## Point defects in crystals that contain germanium and their distance to the site's neighbours and change in volume per atom

The table below lists distance to the site's neighbours and change in volume per atom for 10 point defects in crystals that contain germanium. All values are calculated, using PBEsol in GPAW.

| crystal | crystal structure | defect | mean distance to neighbours (Å) | change in volume (%) |
|---|---|---|---|---|
| SiGeSn | P3m1 | Bi-doped, cell of 24 atoms | 2.809 | 3.07 |
| Si2GeC | Pmn2_1 | 12.5% Al | 2.040 | 1.12 |
| Ta6GeSn | Pm-3 | Si-doped, cell of 32 atoms | 2.862 | −0.29 |
| Ge4SnC | P3m1 | Ga-doped, cell of 24 atoms | 2.417 | −2.59 |
| Si2Ge5C | P3m1 | 5% In | 2.164 | 1.18 |
| SiGe | zinc blende | 25% Au | 2.478 | 3.00 |
| Si3Ge5Sn2 | I-4m2 | Al-doped, cell of 30 atoms | 2.484 | 0.70 |
| Si3Ge2Sn | P3m1 | As-doped, +1% biaxial strain in the (0001) plane, cell of 24 atoms | 2.480 | −0.57 |
| Si7Ge5 | Cm | 14.3% Ga | 2.445 | 1.24 |
| W2Si3Ge | Amm2 | 25% Bi | 2.758 | 3.43 |

Sorting by distance to the site's neighbours doesn't put the changes in volume per atom in any clear order. SiGe with 25% Au and As-doped Si3Ge2Sn have nearly the same distance to the site's neighbours, 2.478 Å and 2.480 Å. Their changes in volume per atom differ clearly: 3.00 % against −0.57 %.